**Table of density of states near the Fermi level and work function for films with (110) faces**

Using VASP 6.6.1 with optB86b-vdW, I obtained density of states near the Fermi level and work function for 17 films with (110) faces. These are listed in the table. Before these calculations, I had relaxed the crystal structures with PBE.

```
crystal	crystal structure	film	DOS within 0.2 eV of the Fermi level (states/eV per atom)	work function (eV)
AlRh(110)	CsCl type	12.7 Å	0.32	5.07
Fe3Ni5Ru2(110)	–	9 Å, Ru at the surface	1.17	5.05
W(110)	–	11 Å, W at the surface	0.70	4.96
AlNi(110)	CsCl type	10.2 Å	0.50	4.92
Fe3Ni5Cu2(110)	–	9 Å, Cu at the surface	0.89	4.90
AlFe(110)	CsCl type	6.1 Å	1.31	4.87
TaNbRu2(110)	P4/mmm	8.7 Å	0.97	4.84
Ag2W3(110)	–	11 Å, Ag at the surface	0.67	4.80
Al2NiCu(110)	P4/mmm	6.2 Å	0.43	4.78
Mo(110)	bcc	20.1 Å	0.78	4.76
WSiGe(110)	I4mm	9.3 Å	0.63	4.57
ZnRuB4(110)	Pmm2	9.8 Å	0.25	4.47
TiVSi4(110)	F222	8.1 Å	0.67	4.32
TiPd(110)	Pmma	9.6 Å	1.24	4.31
ScRu(110)	CsCl type	18.2 Å	0.95	4.29
ScCu(110)	CsCl type	18.5 Å	0.83	3.73
ZrC(110)	rock salt	6.7 Å	0.30	3.31
```

I find the highest density of states near the Fermi level for AlFe(110) (1.31 states/eV per atom) and the lowest for ZnRuB4(110) (0.25 states/eV per atom). In this table, knowing the density of states near the Fermi level of a crystal tells me little about its work function.